**Computed mean nearest-neighbour distance and layer spacing for sheets that contain phosphorus**

This table contains mean nearest-neighbour distance and layer spacing of 9 sheets that contain phosphorus, computed at the PET-OMat-S+D3(BJ) level with UPET.

```
crystal                       form  mean nearest-neighbour distance (Å)  layer spacing (Å)
AuAsP2Se7                 2 layers                                 2.25             5.8339
Si2AsP                    2 layers                                 2.30             6.7626
GaAsP2                    2 layers                                 2.34             5.9562
Zn2PBr     turned 180°, Br over Zn                                 2.37             6.8016
ZrHfP2Cl2                 2 layers                                 2.56             5.9248
GeP                       2 layers                                 2.35             6.1393
TiPBr                     5 layers                                 2.49             5.9245
ZnPTe3                    2 layers                                 2.49             6.9744
ZrPI                      3 layers                                 2.70             6.3101
```

Across the table, the mean nearest-neighbour distance shows no clear dependence on the layer spacing. The mean nearest-neighbour distance ranges from 2.25 Å for AuAsP2Se7 to 2.70 Å for ZrPI.